# Films that contain oxygen: minimum direct gap and ionisation energy

The minimum direct gap and ionisation energy below are computed values. We got them with HSEsol in VASP, for 11 films that contain oxygen. The structures weren't relaxed with the same method. That was done beforehand with PBEsol.

| crystal | crystal structure | film | minimum direct gap (eV) | ionisation energy (eV) |
|---|---|---|---|---|
| KBrO3(11-20) | R3m | 5.9 Å | 6.09 | 7.77 |
| Li9AgO5(311) | – | 14 Å, Ag at the surface | 2.13 | 5.15 |
| AlGaCu2O4(001) | Pnnm | 7.3 Å | 2.45 | 5.67 |
| CdO(11-20) | wurtzite | 9.1 Å | 1.71 | 6.88 |
| SiO2(100) | rutile | 10.5 Å | 6.61 | 10.04 |
| ZrTiO4(100) | I-4m2 | 5.8 Å | 4.38 | 7.74 |
| ZrO2(100) | – | 7 Å, O at the surface | 5.04 | 6.96 |
| Ag2O(111) | Pn-3m | 5.4 Å | 1.65 | 6.07 |
| SiGeN2O(010) | Cm | 7.5 Å | 3.13 | 7.44 |
| MgZn3O4(11-20) | R3m | 4.8 Å | 3.39 | 6.88 |
| TiO2(10-11) | P6_222 | 7.8 Å | 5.16 | 9.03 |

For the minimum direct gap, the two ends are SiO2(100) at 6.61 eV and Ag2O(111) at 1.65 eV. Now compare the minimum direct gap with the ionisation energy. A larger minimum direct gap mostly comes with a higher ionisation energy. Here's an exception. The minimum direct gap of Li9AgO5(311), 2.13 eV, is larger than the 1.65 eV of Ag2O(111). Even so, the ionisation energy of Li9AgO5(311) is lower: 5.15 eV, where Ag2O(111) has 6.07 eV.